Crystals of the Cu3Au type: volumes per atom

Given: the volumes per atom of 8 crystals of the Cu3Au type, as calculated with PBE in VASP. The mean atomic mass follows directly from the formula and is not a calculated value.

| crystal | volume per atom (Å³) | mean atomic mass (u) |
|---|---|---|
| PtC3 | 9.7 | 57.8 |
| In3Cl | 28.4 | 95.0 |
| SrFe3 | 17.2 | 63.8 |
| RbBi3 | 34.1 | 178.1 |
| Pb3F | 26.3 | 160.1 |
| NbB3 | 9.1 | 31.3 |
| MoSi3 | 13.9 | 45.1 |
| ZnOs3 | 14.4 | 159.0 |

Of these, RbBi3 has the largest volume per atom (34.1 Å³) and NbB3 the smallest volume per atom (9.1 Å³). As a tendency, the mean atomic mass is higher where the volume per atom is larger. In3Cl and Pb3F go against it. Although the volume per atom of In3Cl (28.4 Å³) is larger than that of Pb3F (26.3 Å³), its mean atomic mass (95.0 u) is lower than the 160.1 u of Pb3F.